Densities of states near the Fermi level in a set of crystals of space group I4/mmm

The 11 crystals of space group I4/mmm in the table below are compared by their densities of states near the Fermi level, which were computed with FLEUR at the WC level. The geometries were not relaxed as part of these calculations, but had been relaxed beforehand with PBEsol. The column for mean atomic mass follows from the formula alone and is therefore not a calculated result.

| crystal | mean atomic mass (u) | DOS within 0.2 eV of the Fermi level (states/eV per atom) |
|---|---|---|
| TaNi3 | 89.3 | 0.37 |
| TiH2 | 16.6 | 0.38 |
| CaNi2P2 | 43.9 | 0.43 |
| SrCu2Si2 | 54.2 | 0.32 |
| NaSn2 | 86.8 | 0.47 |
| Al3Fe2 | 38.5 | 0.93 |
| Al4Pt | 60.6 | 0.38 |
| V4Zn5 | 59.0 | 0.69 |
| TiGe2 | 64.4 | 0.65 |
| CaRh2Ge2 | 78.2 | 0.32 |
| Al6Cu2Ru | 43.3 | 0.40 |

In this table, the mean atomic mass and the density of states near the Fermi level do not seem to be related in any clear way.